# Calculated formation energy and band gap of crystals of two elements

The table lists the formation energy and band gap of 8 crystals of two elements, calculated with r2SCAN in the unnamed code. The column of mean atomic mass is taken from the formula alone.

```
crystal    structure  formation energy (eV/atom)  mean atomic mass (u)  band gap (eV)
ZrSi2           Cmcm                      -0.662                    49            0.0
TiCo       CsCl type                      -0.271                    53            0.0
PbSe            Cmcm                      -0.637                   143            1.3
V2O5            C2/m                      -2.300                    26            1.7
TiO2     baddeleyite                      -3.291                    27            2.7
Nb2O5           C2/c                      -2.889                    38            3.1
MgSe     zinc blende                      -1.468                    52            3.3
CsCl       rock salt                      -2.244                    84            5.5
```

The formation energy ranges from -3.291 eV/atom for TiO2 to -0.271 eV/atom for TiCo. Broadly, mean atomic mass and formation energy rise together, so a higher mean atomic mass usually means a higher formation energy. Compare CsCl and ZrSi2: the mean atomic mass is 84 u against 49 u, so higher for CsCl, but the formation energy of CsCl, -2.244 eV/atom, is lower than the -0.662 eV/atom of ZrSi2. The 3 crystals that contain oxygen have a mean formation energy of -2.827 eV/atom, the others one of -1.056 eV/atom.